The table lists the maximum atomic spin moment, density and volume per atom of 11 crystals that contain yttrium, calculated with PBEsol in the unnamed code. The mean atomic mass column reflects the formula of each crystal, not a computed value.

```json
[
  {"crystal": "CeYIr6B4 (P6/mmm)", "max. spin moment of an atom (μB)": 0.1, "mean atomic mass (u)": 118.80, "density (g/cm³)": 14.83, "volume per atom (Å³)": 13.30},
  {"crystal": "Y3Ti5CdSi6 (P31m)", "max. spin moment of an atom (μB)": 0.5, "mean atomic mass (u)": 52.46, "density (g/cm³)": 4.26, "volume per atom (Å³)": 20.46},
  {"crystal": "CeYCu2Se4 (C2/m)", "max. spin moment of an atom (μB)": 0.9, "mean atomic mass (u)": 84.00, "density (g/cm³)": 6.01, "volume per atom (Å³)": 23.19},
  {"crystal": "YMn2GeC (Cmcm)", "max. spin moment of an atom (μB)": 1.2, "mean atomic mass (u)": 56.68, "density (g/cm³)": 6.85, "volume per atom (Å³)": 13.73},
  {"crystal": "Y2MnCo2Ni (Pmna)", "max. spin moment of an atom (μB)": 1.8, "mean atomic mass (u)": 68.22, "density (g/cm³)": 7.66, "volume per atom (Å³)": 14.79},
  {"crystal": "YNb3Mn3Ge6 (P6mm)", "max. spin moment of an atom (μB)": 2.0, "mean atomic mass (u)": 74.48, "density (g/cm³)": 7.69, "volume per atom (Å³)": 16.09},
  {"crystal": "YTa3Mn3Ge6 (P6mm)", "max. spin moment of an atom (μB)": 2.1, "mean atomic mass (u)": 94.80, "density (g/cm³)": 9.77, "volume per atom (Å³)": 16.11},
  {"crystal": "KYCrO3 (Imm2)", "max. spin moment of an atom (μB)": 2.2, "mean atomic mass (u)": 38.00, "density (g/cm³)": 4.80, "volume per atom (Å³)": 13.16},
  {"crystal": "YCrAsS (P4/nmm)", "max. spin moment of an atom (μB)": 2.7, "mean atomic mass (u)": 61.97, "density (g/cm³)": 5.20, "volume per atom (Å³)": 19.80},
  {"crystal": "Y2Mn2AlSb (Amm2)", "max. spin moment of an atom (μB)": 2.8, "mean atomic mass (u)": 72.74, "density (g/cm³)": 5.94, "volume per atom (Å³)": 20.34},
  {"crystal": "GdY3Ti4O12 (Pm)", "max. spin moment of an atom (μB)": 6.8, "mean atomic mass (u)": 40.37, "density (g/cm³)": 5.93, "volume per atom (Å³)": 11.31}
]
```

Crystals with a higher density mostly have a higher mean atomic mass as well. The trend fails for YMn2GeC against Y2Mn2AlSb: YMn2GeC leads in density (6.85 g/cm³ against 5.94 g/cm³), but its mean atomic mass is lower (56.68 u against 72.74 u).

Density is mean atomic mass divided by volume per atom. For Y2Mn2AlSb the volume per atom is 20.34 Å³, against 13.73 Å³ for YMn2GeC, and this is enough to make Y2Mn2AlSb the less dense crystal although its atoms are heavier. CeYCu2Se4 and GdY3Ti4O12 share almost the same density (6.01 g/cm³, 5.93 g/cm³) and still differ clearly in mean atomic mass (84.00 u, 40.37 u). The density ranges from 4.26 g/cm³ for Y3Ti5CdSi6 up to 14.83 g/cm³ for CeYIr6B4.